### How crystals that contain tellurium compare in mean nearest-neighbour distance and minimum optical phonon frequency

Here we compare 11 crystals that contain tellurium by their mean nearest-neighbour distance and minimum optical phonon frequency. Every value comes from a MACE-MPA-0 calculation in MACE.

| crystal | structure | mean nearest-neighbour distance (Å) | min. optical phonon at Γ (cm⁻¹) |
|---|---|---|---|
| BaZrTe3 | P6_3/mmc | 3.1110 | -40.32 |
| LiSbTe2 | R-3m | 3.0478 | 40.22 |
| CeTeO | half-Heusler | 2.9465 | -136.95 |
| Cd4TeSeS2 | I-4m2 | 2.7445 | -35.58 |
| LaAgPbTeO6 | F-43m | 2.1712 | -245.46 |
| Sn4TeO7 | Pmm2 | 2.1303 | -28.96 |
| CdPbTe2 | P3m1 | 2.9597 | 17.94 |
| In2TeC | R3m | 2.3695 | 47.01 |
| Sn5Te2SeS2 | I4mm | 2.8693 | -103.56 |
| Zn3HgTe2S2 | P3m1 | 2.5048 | 20.08 |
| Zn4TeSeS2 | Pmm2 | 2.4453 | 44.09 |

This set of crystals reveals no clear connection between the minimum optical phonon frequency and the mean nearest-neighbour distance. In this table, a negative phonon frequency stands for an imaginary one. An imaginary frequency tells us that the structure is not stable in this form.